### Crystals of space group P2_1/m that contain germanium: calculated mean nearest-neighbour distance, band gap and effective hole mass

The table that follows reports the mean nearest-neighbour distance, band gap and effective hole mass of 7 crystals of space group P2_1/m that contain germanium, each calculated with PBEsol in VASP.

<table>
<tr><th>crystal</th><th>mean nearest-neighbour distance (Å)</th><th>band gap (eV)</th><th>hole mass (mₑ)</th></tr>
<tr><td>GeSO3</td><td>1.648</td><td>3.137</td><td>1.5</td></tr>
<tr><td>ZrGeO4</td><td>1.842</td><td>3.720</td><td>2.2</td></tr>
<tr><td>MgGe3O4</td><td>1.953</td><td>1.135</td><td>1.1</td></tr>
<tr><td>MgGeO2</td><td>1.927</td><td>2.087</td><td>1.0</td></tr>
<tr><td>SiGe</td><td>2.378</td><td>0.392</td><td>0.1</td></tr>
<tr><td>GeSnO4</td><td>1.929</td><td>1.276</td><td>2.2</td></tr>
<tr><td>HfSiGeN4</td><td>1.815</td><td>2.138</td><td>1.6</td></tr>
</table>

- In general, the mean nearest-neighbour distance is smaller where the band gap is larger, although the trend is not strict.
- The trend does not hold for ZrGeO4 and GeSO3. Although the band gap of ZrGeO4, 3.720 eV, is larger than that of GeSO3, 3.137 eV, its mean nearest-neighbour distance is larger, at 1.842 Å against 1.648 Å.
- Of all the entries, ZrGeO4 reaches the largest band gap, 3.720 eV, whereas SiGe shows the smallest, 0.392 eV.